**Results for crystals of space group Fmm2: density, volume per atom and band gap**

We calculated the density, volume per atom and band gap of 6 crystals of space group Fmm2. The calculations used rSCAN and were run in VASP 6.6.1. Unlike the other columns, the mean atomic mass was not calculated. It is taken from the formula.

\begin{tabular}{lrrrr}
\hline
crystal & density (g/cm³) & volume per atom (Å³) & band gap (eV) & mean atomic mass (u) \\
\hline
Si3Sn & 3.4 & 24.7 & 0.263 & 50.74 \\
Mg2Ge2SeC2S & 3.9 & 17.4 & 0.780 & 41.12 \\
Cs2SnBr3Cl3 & 3.9 & 34.3 & 2.176 & 81.18 \\
NbW2Si4Ge2 & 9.2 & 14.3 & 0.000 & 79.80 \\
W2MoSi4Ge2 & 9.5 & 13.9 & 0.000 & 80.14 \\
W4Mo3 & 15.3 & 15.8 & 0.000 & 146.17 \\
\hline
\end{tabular}

In general, a larger band gap goes with a larger volume per atom. Compare Mg2Ge2SeC2S with Si3Sn. The band gap is 0.780 eV for Mg2Ge2SeC2S and 0.263 eV for Si3Sn. The volume per atom is 17.4 Å³ for Mg2Ge2SeC2S and 24.7 Å³ for Si3Sn, so it is smaller for the crystal with the larger band gap. The 3 crystals that contain tungsten have a mean volume per atom of 14.7 Å³. The others have a mean of 25.5 Å³.